### Crystals that contain niobium compared by elastic constant C33, elastic constant C44 and Young's modulus

The values of elastic constant C33, elastic constant C44 and Young's modulus in this table are calculated, not measured. They come from MACE-MPA-0 runs in MACE 0.3.16 for 11 crystals that contain niobium.

| crystal | structure | C33 (GPa) | C44 (GPa) | Young's modulus (GPa) |
|---|---|---|---|---|
| NbAl2Co | I-4m2 | 158.98 | 47.38 | 86.0 |
| Nb2RuC | P6_3/mmc | 318.81 | 48.81 | 186.7 |
| Ti2TaNbCo8 | R3m | 323.93 | 65.11 | 195.2 |
| NaLaNb2O6 | P4/mmm | 348.37 | 29.36 | 151.8 |
| Nb4AlN5 | R-3m | 365.95 | 148.11 | 252.1 |
| NbAl2Ru3 | P4/mmm | 389.95 | 103.97 | 297.4 |
| HfTi3Nb2N6 | P3m1 | 394.73 | 170.05 | 338.7 |
| TaNb2Ru9 | P-3m1 | 431.32 | 93.54 | 277.7 |
| HfTa2NbN4 | P3m1 | 486.18 | 150.69 | 430.6 |
| HfTaNb2C4 | P-6m2 | 514.65 | 108.65 | 220.6 |
| HfNb2CN2 | I4mm | 519.71 | 92.44 | 346.6 |

The Young's modulus ranges from 86.0 GPa for NbAl2Co to 430.6 GPa for HfTa2NbN4. In this table, the Young's modulus tends to be higher where the elastic constant C33 is higher.

Compare HfTaNb2C4 with NbAl2Ru3. The elastic constant C33 of HfTaNb2C4 is higher, at 514.65 GPa versus 389.95 GPa. Its Young's modulus, at 220.6 GPa versus 297.4 GPa, is lower all the same. The 4 crystals that contain nitrogen have a mean Young's modulus of 342.0 GPa. The others have a mean of 202.2 GPa.